## Surface energy and mean nearest-neighbour distance in a set of films with (0001) faces

The table below lists the surface energy and mean nearest-neighbour distance of 12 films with (0001) faces, as calculated with PBE in VASP.

| crystal | crystal structure | film | surface energy (J/m²) | mean nearest-neighbour distance (Å) |
|---|---|---|---|---|
| Na3P(0001) | P6_3/mmc | 4.4 Å | 0.33 | 2.89 |
| Zr3N2(0001) | R-3c | 5.2 Å | 2.31 | 2.11 |
| WSi2(0001) | P6_222 | 13.3 Å | 1.90 | 2.51 |
| Au(0001) | hcp | 7.3 Å | 0.67 | 2.92 |
| Lu2O3(0001) | P-3m1 | 11.5 Å | 0.74 | 2.22 |
| Ag3As(0001) | P6_3/mmc | 9.6 Å | 0.58 | 2.89 |
| AlCo2Si2(0001) | P-3m1 | 4.6 Å | 1.52 | 2.34 |
| TlMo3Te3(0001) | P6_3/m | 9.2 Å | 0.71 | 2.79 |
| Na3Sb(0001) | P6_3/mmc | 4.8 Å | 0.27 | 3.07 |
| Rh(0001) | hcp | 13.2 Å | 1.99 | 2.68 |
| Sn3N4(0001) | P6_3/m | 3.5 Å | 0.79 | 2.04 |
| Pr2O3(0001) | P-3m1 | 6.0 Å | 0.63 | 2.38 |

A higher surface energy is usually accompanied by a smaller mean nearest-neighbour distance in this table. An exception is Rh(0001) compared with Lu2O3(0001). Its surface energy is higher: 1.99 J/m² versus 0.74 J/m². Its mean nearest-neighbour distance is larger: 2.68 Å versus 2.22 Å. WSi2(0001) and Sn3N4(0001) also run against the tendency: the surface energy is higher for WSi2(0001), at 1.90 J/m² compared with 0.79 J/m², while the mean nearest-neighbour distance of WSi2(0001), 2.51 Å, is larger than that of Sn3N4(0001), 2.04 Å. The surface energy ranges from 0.27 J/m² for Na3Sb(0001) to 2.31 J/m² for Zr3N2(0001).